### Calculated mean nearest-neighbour distance, density of states near the Fermi level and density of crystals that contain platinum

For 13 crystals that contain platinum, the mean nearest-neighbour distance, density of states near the Fermi level and density were calculated with vdW-DF-cx in SIESTA. The values are given below.

```
crystal	mean nearest-neighbour distance (Å)	DOS within 0.2 eV of the Fermi level (states/eV per atom)	density (g/cm³)
TiPtTe2S2 (P2/m)	2.534	0.41	7.053
Li2InPt (F-43m)	2.757	0.36	8.336
LiMgPtSn (F-43m)	2.809	0.27	8.396
NbPt2Te6 (C2/m)	2.736	0.75	8.748
MnPtSb (half-Heusler)	2.682	0.29	10.391
NiPtGe2 (P2_1/m)	2.415	0.38	10.965
CoPtIr2Si4 (Pm)	2.373	0.27	11.193
PtO2 (rutile)	1.980	0.55	11.440
NiPt3Si2Ge2 (Pm)	2.411	0.29	11.577
PtTe (R-3m)	2.645	0.52	11.640
Pt3IrSi2Ge2 (Pm)	2.464	0.26	13.002
NiPtMo2 (Pmmm)	2.574	0.84	13.224
Al3Pt5 (Cmmm)	2.615	0.31	14.975
```

No tendency linking the density of states near the Fermi level to the mean nearest-neighbour distance can be made out from these values. Li2InPt and NbPt2Te6 have nearly the same mean nearest-neighbour distance (2.757 Å and 2.736 Å) but clearly different densities of states near the Fermi level (0.36 states/eV per atom and 0.75 states/eV per atom). NiPtMo2 has the highest density of states near the Fermi level (0.84 states/eV per atom) and Pt3IrSi2Ge2 the lowest density of states near the Fermi level (0.26 states/eV per atom).